**Defect formation energy and maximum shift of a host atom of hydrogen interstitials in crystals that contain hydrogen**

Each row is one of 6 hydrogen interstitials in crystals that contain hydrogen, and the columns give its defect formation energy and maximum shift of a host atom as calculated with PET-OMAD-S using UPET.

```
crystal  crystal structure                            defect  defect formation energy (eV)  max. shift of a host atom (Å)
HfH2                I4/mmm  H interstitial, cell of 49 atoms                           0.3                            0.0
LuH2              fluorite  H interstitial, cell of 25 atoms                           0.2                            0.0
ZrH2                I4/mmm  H interstitial, cell of 25 atoms                           0.2                            0.0
ZrH               P4_2/mmc  H interstitial, cell of 33 atoms                           0.1                            0.1
Na2H             CdI2 type  H interstitial, cell of 28 atoms                           0.0                            0.1
ScNbH2                Pmmm  H interstitial, cell of 33 atoms                          −0.8                            0.1
```

Compare the defect formation energy and maximum shift of a host atom columns: a higher defect formation energy tends to go with a smaller maximum shift of a host atom. The defect formation energy ranges from −0.8 eV for the H interstitial in ScNbH2 up to 0.3 eV for the H interstitial in HfH2. We treat the defects as neutral and take the pure elements as the source and sink of atoms for their energies.